For 8 crystals of space group R3 that contain sulfur we calculated the effective hole mass, mean nearest-neighbour distance, band gap and effective electron mass with PBEsol, using VASP. The results are collected in the table below.

| crystal | hole mass (mₑ) | mean nearest-neighbour distance (Å) | band gap (eV) | electron mass (mₑ) |
|---|---|---|---|---|
| Zn6TeSeS4 | 0.348 | 2.36 | 1.388 | 0.150 |
| Zn3TeS2 | 0.322 | 2.37 | 0.991 | 0.150 |
| Ag6BiPS6 | 0.712 | 2.38 | 0.977 | 0.410 |
| Ag6AsPS6 | 0.515 | 2.31 | 0.946 | 0.453 |
| Ag6SbPS6 | 0.519 | 2.36 | 0.850 | 0.400 |
| Cd3SeS2 | 0.257 | 2.54 | 0.828 | 0.094 |
| ZnCd5Se4S2 | 0.211 | 2.49 | 0.777 | 0.079 |
| Co4SbAs3S4 | 0.487 | 2.28 | 0.642 | 3.440 |

Of the crystals listed, Cd3SeS2 has the largest mean nearest-neighbour distance (2.54 Å) and Co4SbAs3S4 has the smallest mean nearest-neighbour distance (2.28 Å). The table shows an inverse tendency between mean nearest-neighbour distance and effective electron mass. A larger mean nearest-neighbour distance mostly comes with a smaller effective electron mass.

Ag6BiPS6 and Zn6TeSeS4 go against this tendency. The mean nearest-neighbour distance of Ag6BiPS6 (2.38 Å) is larger than that of Zn6TeSeS4 (2.36 Å), yet its effective electron mass (0.410 mₑ) is larger than the effective electron mass of Zn6TeSeS4 (0.150 mₑ). For Ag6AsPS6 2.31 Å, Ag6SbPS6 2.36 Å, Ag6BiPS6 2.38 Å, where only one element changes down a group of the periodic table, the mean nearest-neighbour distance increases throughout.